## Survey of films with (100) faces: surface energy and mean nearest-neighbour distance

Each of the 8 films with (100) faces in the table has its surface energy and mean nearest-neighbour distance from a calculation with PET-OMat-S, run in UPET.

| crystal | crystal structure | film | surface energy (J/m²) | mean nearest-neighbour distance (Å) |
|---|---|---|---|---|
| HfTiAg(100) | I4mm | 6.1 Å | 1.7 | 2.81 |
| TiCrO4(100) | Cmmm | 9.6 Å | 0.8 | 1.89 |
| BaCoCuAs2(100) | I-4m2 | 8.3 Å | 0.5 | 2.53 |
| NbVN2(100) | Imm2 | 8.5 Å | 2.7 | 2.05 |
| GaAlN2(100) | Pmn2_1 | 6.3 Å | 1.9 | 1.85 |
| CoNiSi4(100) | C2/m | 12.3 Å | 1.3 | 2.30 |
| Al5CoNi2Rh2(100) | C2/m | 17.6 Å | 1.8 | 2.47 |
| TiO2(100) | rutile | 11.5 Å | 0.6 | 1.89 |

In this table, the surface energy and the mean nearest-neighbour distance show no clear relation. Of all entries, HfTiAg(100) shows the largest mean nearest-neighbour distance and GaAlN2(100) the smallest mean nearest-neighbour distance.